We ran HSE06@PBE calculations in GPAW on 11 single layers, and the table shows the resulting ionisation energy and minimum direct gap. The geometries were taken from an earlier relaxation with PBE+D3(BJ).

| crystal | ionisation energy (eV) | minimum direct gap (eV) |
|---|---|---|
| H3OF | 10.62 | 9.2 |
| PtO2 | 8.16 | 3.7 |
| LaIO | 7.18 | 5.4 |
| HfS2 | 6.90 | 3.2 |
| WO2 | 6.79 | 2.7 |
| BiSbS2I2 | 6.68 | 2.6 |
| ZnSe | 6.56 | 3.4 |
| HfS3 | 6.47 | 2.1 |
| SnPbI4 | 6.33 | 3.2 |
| InAgI4 | 6.29 | 1.9 |
| PtTe2 | 4.91 | 1.6 |

H3OF shows the largest minimum direct gap in this set, 9.2 eV, and PtTe2 the smallest, 1.6 eV. The minimum direct gap and the ionisation energy broadly move together here, with a larger minimum direct gap typically paired with a higher ionisation energy. SnPbI4 and BiSbS2I2 break the pattern: SnPbI4 has the larger minimum direct gap of the two (3.2 eV versus 2.6 eV), and still its ionisation energy (6.33 eV) is lower than that of BiSbS2I2 (6.68 eV).